The table below lists the density of states near the Fermi level and maximum atomic spin moment of 8 point defects in crystals that contain sulfur, all calculated with PBE in Quantum ESPRESSO.

| crystal | crystal structure | defect | DOS within 0.4 eV of the Fermi level (states/eV per atom) | max. spin moment of an atom (μB) |
|---|---|---|---|---|
| Cr2HgS4 | spinel | Cr vacancy, cell of 27 atoms | 0.305 | 2.64 |
| NiS | rock salt | Cu-doped, cell of 28 atoms | 0.678 | 0.28 |
| MnS2 | Pa-3 | 25% Fe | 0.474 | 1.12 |
| TiCrS4 | Cmmm | Ti vacancy, cell of 23 atoms | 0.604 | 1.88 |
| VTl2CS | P-6m2 | 25% Pb | 0.502 | 0.89 |
| MnCu2SnS4 | I-42m | 25% Mg | 0.220 | 3.85 |
| ScVSi2S2 | P4mm | S vacancy (next to 4 Sc and 1 V), cell of 23 atoms | 0.518 | 0.82 |
| Cr2CuS4 | spinel | Zn-doped, cell of 28 atoms | 0.351 | 2.56 |

The maximum atomic spin moment is largest for MnCu2SnS4 with 25% Mg (3.85 μB) and smallest for Cu-doped NiS (0.28 μB). The density of states near the Fermi level and the maximum atomic spin moment mostly move in opposite directions here, with a higher density of states near the Fermi level usually meaning a smaller maximum atomic spin moment. Compare the Ti vacancy in TiCrS4 with VTl2CS with 25% Pb: the density of states near the Fermi level is 0.604 states/eV per atom for the Ti vacancy in TiCrS4 and 0.502 states/eV per atom for VTl2CS with 25% Pb, so the Ti vacancy in TiCrS4 has the higher density of states near the Fermi level. Even so, its maximum atomic spin moment of 1.88 μB is larger than the 0.89 μB of VTl2CS with 25% Pb.